We report the band gap, mean nearest-neighbour distance and density of 12 crystals of space group P2_1/m that contain oxygen, calculated at the PBE+D3(BJ) level with VASP 6.6.1. The mean atomic mass listed in the table is obtained from the composition alone and not from the calculations.

```
crystal	band gap (eV)	mean atomic mass (u)	mean nearest-neighbour distance (Å)	density (g/cm³)
CdCuO2	0.00	52	1.992	6.737
Cu2BiSbO4	0.54	65	2.057	7.652
MgSnO2	1.69	44	2.040	4.625
TaVO5	1.78	45	1.794	6.089
In4O3	0.00	72	2.265	6.991
Ga4O3	0.00	47	2.070	5.833
NaHO	3.42	13	1.422	2.227
AuSO3	0.26	55	1.673	6.586
Tl4O3	0.68	124	2.384	10.341
RbHO	3.24	34	1.577	3.350
Al4O3	0.00	22	1.929	3.041
LiHO	4.57	8	1.297	1.878
```

In broad terms, the mean nearest-neighbour distance tends to be larger where the mean atomic mass is higher. AuSO3 and MgSnO2 run counter to this tendency. The mean atomic mass of AuSO3 (55 u) exceeds that of MgSnO2 (44 u), whereas the mean nearest-neighbour distance of AuSO3 (1.673 Å) is smaller than that of MgSnO2 (2.040 Å). The mean nearest-neighbour distance is largest for Tl4O3, at 2.384 Å, and smallest for LiHO, at 1.297 Å. Along the series Al4O3 1.929 Å, Ga4O3 2.070 Å, In4O3 2.265 Å, Tl4O3 2.384 Å, in which a single element is replaced by the one below it in its group, the mean nearest-neighbour distance increases at every step.